The lattice parameter b and band gap of 7 crystals of space group Pm that contain lead were calculated with r2SCAN by means of GPAW. The values are reported in the table below.

```
crystal	b (Å)	band gap (eV)
Si2Ge3SnPbC	3.970	0.000
Si6GeSn2PbC6	3.215	0.000
Si3SnPbC3	3.229	0.000
Si2Ge3Pb2C	3.988	0.000
Pb2TeSe	4.485	0.776
Si4Ge6SnPb	4.079	0.197
Zr2TiPb3O9	4.058	2.966
```

The largest lattice parameter b in the table is found for Pb2TeSe (4.485 Å), and the smallest lattice parameter b for Si6GeSn2PbC6 (3.215 Å). Crystals with a larger band gap tend to have a larger lattice parameter b as well. Comparison of Zr2TiPb3O9 with Pb2TeSe shows a departure from this pattern. The band gap of Zr2TiPb3O9 is larger (2.966 eV compared with 0.776 eV), whereas its lattice parameter b is smaller (4.058 Å compared with 4.485 Å).